**Crystals of four elements: band gap and effective electron mass**

PBE+D3(BJ) calculations in GPAW give the band gap and effective electron mass of the 9 crystals of four elements listed here. Before these calculations, all structures had been relaxed with LDA.

```json
[
  {"crystal": "Cs2LiBiCl6 (P4/mmm)", "band gap (eV)": 1.353, "electron mass (mₑ)": 0.212},
  {"crystal": "NaLaSn2O6 (Pmm2)", "band gap (eV)": 1.992, "electron mass (mₑ)": 0.245},
  {"crystal": "KLaSn2O6 (P4/mmm)", "band gap (eV)": 1.891, "electron mass (mₑ)": 0.233},
  {"crystal": "ZnCdHgS3 (Imm2)", "band gap (eV)": 0.793, "electron mass (mₑ)": 0.102},
  {"crystal": "Rb2LiBiCl6 (P4/mmm)", "band gap (eV)": 1.421, "electron mass (mₑ)": 0.202},
  {"crystal": "Mg4TeSe2S (Amm2)", "band gap (eV)": 1.858, "electron mass (mₑ)": 0.220},
  {"crystal": "AlCu2BSe4 (I-4)", "band gap (eV)": 1.586, "electron mass (mₑ)": 0.144},
  {"crystal": "Zn4TeSe2S (Amm2)", "band gap (eV)": 0.766, "electron mass (mₑ)": 0.125},
  {"crystal": "LiLaSn2O6 (Pmm2)", "band gap (eV)": 1.856, "electron mass (mₑ)": 0.244}
]
```

A larger band gap tends to go with a larger effective electron mass. AlCu2BSe4 and Cs2LiBiCl6 run against this: AlCu2BSe4 has the larger band gap (1.586 eV against 1.353 eV), yet its effective electron mass is smaller (0.144 mₑ against 0.212 mₑ). The largest band gap in the table belongs to NaLaSn2O6, 1.992 eV, the smallest to Zn4TeSe2S, 0.766 eV.